Defect formation energy and density of states near the Fermi level of point defects in crystals that contain aluminium

Here we report the defect formation energy and density of states near the Fermi level for 10 point defects in crystals that contain aluminium, all calculated with PBEsol using GPAW.

\begin{tabular}{lrrrr}
\hline
crystal & crystal structure & defect & defect formation energy (eV) & DOS within 0.4 eV of the Fermi level (states/eV per atom) \\
\hline
Ti2AlGa & Cmmm & Al vacancy, +0.75\% biaxial strain in the (100) plane, cell of 31 atoms & 2.630 & 0.9 \\
Al4CoCu & P4/mmm & Co-on-Al antisite, cell of 24 atoms & 0.230 & 0.5 \\
Ti2TaAl5 & P4/mmm & Ta-on-Ti antisite (next to 12 Al), cell of 32 atoms & 0.619 & 0.5 \\
AlRe2 & I4/mmm & Re vacancy, cell of 26 atoms & 2.764 & 0.5 \\
Al8NiCuMo2 & P4/mmm & Mo vacancy (next to 8 Al and 2 Ni), cell of 23 atoms & 3.062 & 0.4 \\
Hf5NbAl2C4 & P3m1 & Al vacancy (next to 6 Al, 3 Hf and 3 Nb), cell of 35 atoms & 3.172 & 0.4 \\
Al3Rh & Cu3Au type & Al-on-Rh antisite, cell of 32 atoms & 2.897 & 0.3 \\
Al2Cu & I4/mcm & Al-on-Cu antisite, cell of 24 atoms & 0.378 & 0.3 \\
Al10WMo & P312 & Al vacancy (site 4 of 5), cell of 35 atoms & 2.037 & 0.3 \\
AlCu & P4/mmm & Al vacancy, +1.5\% biaxial strain in the (001) plane, cell of 31 atoms & 0.195 & 0.3 \\
\hline
\end{tabular}

Across these crystals, the density of states near the Fermi level and the defect formation energy do not relate in any obvious pattern. Averaged over the 4 crystals that contain copper, the defect formation energy comes to 0.966 eV. The other crystals give a mean of 2.353 eV.